**Table of Poisson's ratio, density, elastic constant C11 and elastic constant C44 for crystals of space group Pm-3m**

Calculated values of Poisson's ratio, density, elastic constant C11 and elastic constant C44 for 11 crystals of space group Pm-3m follow. Method: PET-OMat-S. Program: UPET.

```
crystal   Poisson's ratio  density (g/cm³)  C11 (GPa)  C44 (GPa)
Se                  0.464            5.755       63.2       3.58
K8SeS3              0.281            1.890       30.5       7.38
K3TeF               0.225            2.894       39.9      11.92
La3CoBr3            0.276            5.429       94.4      17.42
Ca3AsBr3            0.223            3.404       80.1      18.16
S                   0.380            3.090      136.4      18.21
Gd3AlGe             0.131            5.975      171.6      39.56
MgMn3C              0.263            5.671      231.0      59.42
Ti3CdC              0.218            5.826      292.6      88.41
Fe3GeC              0.270            8.113      420.8      89.81
Sc4CN3              0.240            4.099      324.6     116.19
```

Elastic constant C44 and elastic constant C11 tend to rise together: a higher elastic constant C44 mostly means a higher elastic constant C11. The tendency fails for K8SeS3 compared with Se: elastic constant C44 7.38 GPa against 3.58 GPa, yet elastic constant C11 30.5 GPa against 63.2 GPa, so its elastic constant C11 is lower despite its higher elastic constant C44.